# Crystals of space group Cm compared by band gaps

This table covers 9 crystals of space group Cm. Its columns hold the band gaps, which we obtain from rSCAN calculations in GPAW. The calculations start from crystal structures that PBE has already relaxed. The column of mean atomic mass needs no calculation. We read it off the formula.

```
crystal        mean atomic mass (u)  band gap (eV)
Cd3Pb3Te3Se2S                 127.6          0.420
AlGa2Sb3                       88.6          0.460
Ti3Mo3Ge5                      72.2          0.000
Ga8SbP7                        56.0          0.607
Ca4LiGaAs4                     53.7          0.518
SiGe2SnS5                      50.3          0.802
Y2HfTiO7                       46.9          4.714
Al3Ga2As2P3                    46.3          1.683
Al2AsP                         40.0          1.834
```

We find the largest band gap for Y2HfTiO7, at 4.714 eV, and the smallest band gap for Ti3Mo3Ge5, at 0.000 eV. Where the band gap is larger, the mean atomic mass tends to be lower. The tendency fails for Cd3Pb3Te3Se2S against Ti3Mo3Ge5: the band gap of Cd3Pb3Te3Se2S is larger (0.420 eV versus 0.000 eV), and still its mean atomic mass is higher (127.6 u versus 72.2 u).